**A look at defect formation energy and outward shift of the neighbours in point defects in crystals that contain gallium**

Calculations with r2SCAN, run in the unnamed code, supplied the defect formation energy and outward shift of the neighbours of the 16 point defects in crystals that contain gallium collected in the table below.

```
crystal        crystal structure                                                      defect  defect formation energy (eV)  mean outward shift of neighbours (Å)
Al4Ga3AsP6                   R3m  Al-on-Ga antisite (next to 1 As and 3 P), cell of 42 atoms                          −0.4                                  0.00
AlGa6P4N3                    R3m             N-on-P antisite (site 2 of 4), cell of 56 atoms                           0.0                                 −0.27
BaGa6Ag                   P4/mmm                                Ag vacancy, cell of 31 atoms                           0.6                                 −0.21
LuGaIn2O6                     R3                         In-on-Ga antisite, cell of 40 atoms                           0.6                                  0.12
AlGaCu2Se4                   I-4                         Ga-on-Al antisite, cell of 40 atoms                           0.7                                  0.02
Ga4InCu3O8                  Pmm2                  Cu vacancy (site 1 of 3), cell of 31 atoms                           1.2                                  0.08
Al2GaInN4                    I-4                         In-on-Ga antisite, cell of 40 atoms                           1.2                                  0.16
SrGa2NiPt                 P4/nmm           Ni-on-Ga antisite (4-fold site), cell of 30 atoms                           1.4                                  0.01
GaB6As                        C2                 B vacancy (site 11 of 12), cell of 31 atoms                           1.8                                 −0.18
AlGa2In3Te4S4                 Pm            Ga-on-S antisite (site 2 of 4), cell of 28 atoms                           1.9                                 −0.03
AlGa2As2N                     Pm                 Al vacancy (next to 4 As), cell of 23 atoms                           2.9                                 −0.30
AlGaAg2Se4                   I-4                                Se vacancy, cell of 39 atoms                           3.0                                  0.03
Nb2GaC                  P6_3/mmc                         Ga-on-Nb antisite, cell of 32 atoms                           3.2                                 −0.02
Lu2AlGaB8                   Amm2                         Ga-on-Lu antisite, cell of 24 atoms                           5.2                                  0.01
TaGa2SbO8                   Cmmm                                Ga vacancy, cell of 23 atoms                          10.7                                  0.11
Sc2AlGaO6                     R3                  Sc vacancy (site 1 of 2), cell of 39 atoms                          13.4                                  0.14
```

No consistent relation between the outward shift of the neighbours and the defect formation energy emerges from these values. Among the 4 entries that contain oxygen, the mean defect formation energy is 6.5 eV, while for the others it is 1.8 eV. Of all the crystals listed, the Sc vacancy in Sc2AlGaO6 has the highest defect formation energy, namely 13.4 eV, and the Al-on-Ga antisite in Al4Ga3AsP6 the lowest, namely −0.4 eV. Here the defects carry no charge, and their energies are calculated for exchange of atoms with the pure elements.